**Computed band gap, mean nearest-neighbour distance and in-plane Young's modulus of sheets that contain selenium**

I calculated the band gap, mean nearest-neighbour distance and in-plane Young's modulus of 6 sheets that contain selenium with PBE in the unnamed code. The results are in the table.

| crystal | band gap (eV) | mean nearest-neighbour distance (Å) | in-plane Young's modulus (N/m) |
|---|---|---|---|
| MoSe2 | 1.45 | 2.542 | 103.68 |
| InBiTe2Se | 0.47 | 2.920 | 50.78 |
| WSeS | 1.70 | 2.465 | 126.69 |
| Mo3Se5S | 1.48 | 2.496 | 106.56 |
| WMoSe4 | 1.47 | 2.543 | 109.26 |
| Bi4Te3Se2S | 0.86 | 2.994 | 58.76 |

The band gap is largest for WSeS (1.70 eV) and smallest for InBiTe2Se (0.47 eV). In most cases, the crystal with the higher in-plane Young's modulus also has the larger band gap. Not every pair follows the tendency. WMoSe4 has a higher in-plane Young's modulus than Mo3Se5S (109.26 N/m against 106.56 N/m), yet its band gap of 1.47 eV is smaller than the 1.48 eV of Mo3Se5S. The mean band gap is 1.47 eV for the 3 crystals that contain molybdenum and 1.01 eV for the remainder.